# Table of maximum gap near the Fermi level, substitution energy and change in volume per atom for fluorine-doped crystals

The values below are calculated, not measured. They give the maximum gap near the Fermi level, substitution energy and change in volume per atom of 9 fluorine-doped crystals, from PBE runs in VASP.

```
crystal  crystal structure                                                               defect  max. gap near the Fermi level (eV)  substitution energy (eV)  change in volume (%)
SiO2                P3_121                                            F-doped, cell of 27 atoms                                 3.1                     2.927                  6.17
MgSiO3                 R3c                                            F-doped, cell of 40 atoms                                 3.2                     2.500                  4.54
SnSiO4                Cmmm                                            F-doped, cell of 24 atoms                                 1.0                     1.255                  3.28
Mg3ZnO4             P2_1/m                                            F-doped, cell of 32 atoms                                 2.6                     1.189                  2.53
YAuO2             P6_3/mmc  F-doped, −1.5% biaxial strain in the (0001) plane, cell of 32 atoms                                 1.3                     0.889                  1.05
MgZnO2                P3m1                                            F-doped, cell of 36 atoms                                 1.5                     0.347                  1.88
MgZn5O6               P3m1                                            F-doped, cell of 36 atoms                                 0.8                    −0.028                  1.79
BaTiO3                P4mm   F-doped, −2.4% biaxial strain in the (001) plane, cell of 30 atoms                                 1.9                    −0.155                 −5.25
NbFeO4                Cmmm                                            F-doped, cell of 36 atoms                                 0.5                    −1.145                  1.28
```

- As a rule, the maximum gap near the Fermi level is larger where the substitution energy is higher. The rule does not always hold.
- Compare F-doped SnSiO4 and F-doped BaTiO3: substitution energy 1.255 eV and −0.155 eV, maximum gap near the Fermi level 1.0 eV and 1.9 eV. Here the crystal with the higher substitution energy has the smaller maximum gap near the Fermi level, against the trend.
- The mean maximum gap near the Fermi level is 2.4 eV for the 3 crystals that contain silicon, and 1.4 eV for the rest.
- Of all crystals here, F-doped MgSiO3 has the largest maximum gap near the Fermi level. Its value is 3.2 eV. The smallest maximum gap near the Fermi level belongs to F-doped NbFeO4, with 0.5 eV.

We treat the defects as neutral. Atoms are exchanged with the pure elements in the energies given.